The following table contains lattice parameter a and formation energy for 11 crystals of space group Fd-3m that contain tin. The values were calculated with MACE at the MACE-MPA-0 level.

```
crystal,a (Å),formation energy (eV/atom)
SnSe2,11.0286,-0.37
PbSnS2,11.8777,-0.47
Lu2Sn2O7,10.3325,-2.76
Ta2Sn2O7,10.7213,-2.40
Sn2As2O7,10.3612,-1.26
Sn2Sb2O7,10.6142,-1.53
Sn3N4,9.0576,0.12
SnS2,10.4605,-0.39
InSn,9.5678,0.02
Sn2Bi2O7,10.7109,-1.66
Sc2Sn2O7,10.2121,-2.55
```

Within this set of crystals, the lattice parameter a shows no evident dependence on the formation energy.